**Calculated density and maximum zone-centre phonon frequency without LO shift of crystals of space group R3m**

This table holds 8 crystals of space group R3m. Each row gives the density and maximum zone-centre phonon frequency without LO shift, calculated with vdW-DF-cx in SIESTA.

<table>
<tr><th>crystal</th><th>density (g/cm³)</th><th>max. phonon at Γ, no LO shift (cm⁻¹)</th></tr>
<tr><td>ZnCdSe2</td><td>5.5</td><td>223.27</td></tr>
<tr><td>HgPbTeSe</td><td>6.9</td><td>150.97</td></tr>
<tr><td>Mg2AsBr</td><td>2.9</td><td>332.61</td></tr>
<tr><td>MgGeN2</td><td>4.2</td><td>782.35</td></tr>
<tr><td>Al2PN</td><td>2.7</td><td>630.74</td></tr>
<tr><td>InAuSe2</td><td>8.5</td><td>161.99</td></tr>
<tr><td>Mg2PCl</td><td>1.9</td><td>387.75</td></tr>
<tr><td>AlCdSbSe</td><td>4.8</td><td>337.65</td></tr>
</table>

The table shows a trend. The maximum zone-centre phonon frequency without LO shift is usually lower in crystals whose density is higher. Mg2PCl has a density of 1.9 g/cm³ and a maximum zone-centre phonon frequency without LO shift of 387.75 cm⁻¹. MgGeN2 has a higher density, 4.2 g/cm³. Its maximum zone-centre phonon frequency without LO shift, 782.35 cm⁻¹, is nonetheless higher. This pair goes against the trend.